**Table of mean nearest-neighbour distance, density of states near the Fermi level and density for crystals that contain tellurium**

We calculate the mean nearest-neighbour distance, density of states near the Fermi level and density of 6 crystals that contain tellurium. We use RPBE and run the calculations in VASP 6.6.1. The table below shows the results. The formula fixes the mean atomic mass. The calculations do not produce it.

```
crystal	mean atomic mass (u)	mean nearest-neighbour distance (Å)	DOS within 0.2 eV of the Fermi level (states/eV per atom)	density (g/cm³)
GaInTe2 (P4/mmm)	110	3.0849	0.5	6.1
CdTe (rock salt)	120	3.1081	0.4	6.6
HfWTe8 (P422)	138	2.8871	0.3	7.2
Zr6NiTe2 (P-62m)	96	2.8455	0.6	7.3
Zr6FeTe2 (P-62m)	95	2.8328	0.9	7.3
PdTe2 (CdI2 type)	121	2.7507	0.5	7.6
```

The table shows a trend. The mean atomic mass is usually lower in crystals whose density of states near the Fermi level is higher. An exception is PdTe2 against CdTe: PdTe2 has the higher density of states near the Fermi level of the two (0.5 states/eV per atom against 0.4 states/eV per atom), yet its mean atomic mass of 121 u is higher than that of CdTe (120 u). The density of states near the Fermi level of Zr6FeTe2 is 0.9 states/eV per atom. This is the highest value here. The lowest value belongs to HfWTe8, at 0.3 states/eV per atom.